### Calculated values of volume per atom, Poisson's ratio and elastic constant C44 for crystals of space group P-6m2 that contain gallium

Using UPET, we computed the volume per atom, Poisson's ratio and elastic constant C44 of 8 crystals of space group P-6m2 that contain gallium at the PET-OMAD-S level. The results are listed in the table.

| crystal | volume per atom (Å³) | Poisson's ratio | C44 (GPa) |
|---|---|---|---|
| BaAlGa | 28.9 | 0.237 | 21.7 |
| LiHfGa | 16.4 | 0.248 | 48.7 |
| Li6GaCu | 15.4 | 0.330 | 9.3 |
| HfGaHg | 18.6 | 0.343 | 62.7 |
| GaIr2Bi | 18.7 | 0.368 | 81.6 |
| GaIr2As | 16.1 | 0.386 | 97.2 |
| GaIr2Sn | 17.7 | 0.391 | 105.0 |
| GaIr2Pb | 18.5 | 0.398 | 87.3 |

Of all entries, the elastic constant C44 is highest for GaIr2Sn, at 105.0 GPa, and lowest for Li6GaCu, at 9.3 GPa. In general, the elastic constant C44 increases with the Poisson's ratio, so that a higher Poisson's ratio mostly goes along with a higher elastic constant C44. Comparing Li6GaCu and BaAlGa shows a deviation from this behaviour, since Li6GaCu combines a higher Poisson's ratio (0.330 against 0.237) with an elastic constant C44 that is lower (9.3 GPa against 21.7 GPa). A mean elastic constant C44 of 92.8 GPa is found for the 4 crystals that contain iridium, and one of 35.6 GPa for all others.